### Calculated volume per atom and density of crystals that contain lithium

Calculated values of volume per atom and density are reported here for 10 crystals that contain lithium. All calculations used SevenNet-l3i5 as implemented in SevenNet 0.13.0.

| crystal | volume per atom (Å³) | density (g/cm³) |
|---|---|---|
| LiOsO3 (R-3c) | 10.1 | 8.0 |
| Li4TaNb2BiO12 (R3) | 11.3 | 5.9 |
| LiGaO2 (P4/mmm) | 8.7 | 5.2 |
| Li2TaNbO6 (C2) | 12.7 | 5.0 |
| Li5TaO5 (C2/m) | 10.0 | 4.4 |
| NaLiTiCoO4 (Cm) | 10.4 | 4.0 |
| NaLiMn2S4 (Pmm2) | 17.8 | 3.1 |
| LiSbF6 (R-3) | 16.2 | 3.1 |
| RbLiSe (half-Heusler) | 33.4 | 2.8 |
| Li2BrCl (P3m1) | 23.5 | 2.3 |

The largest volume per atom in the table belongs to RbLiSe (33.4 Å³), the smallest to LiGaO2 (8.7 Å³). Crystals with a higher density tend to have a smaller volume per atom. Compared with Li5TaO5, Li4TaNb2BiO12 has a higher density (5.9 g/cm³ against 4.4 g/cm³) but a larger volume per atom (11.3 Å³ against 10.0 Å³), contrary to the tendency. The higher density of Li4TaNb2BiO12 compared with Li5TaO5 comes from atomic mass alone. Its atoms average 39.77 u, those of Li5TaO5 26.88 u, which more than compensates for the larger volume per atom in Li4TaNb2BiO12. Separating the 6 crystals that contain oxygen from the others gives mean volumes per atom of 10.5 Å³ and 22.7 Å³, respectively.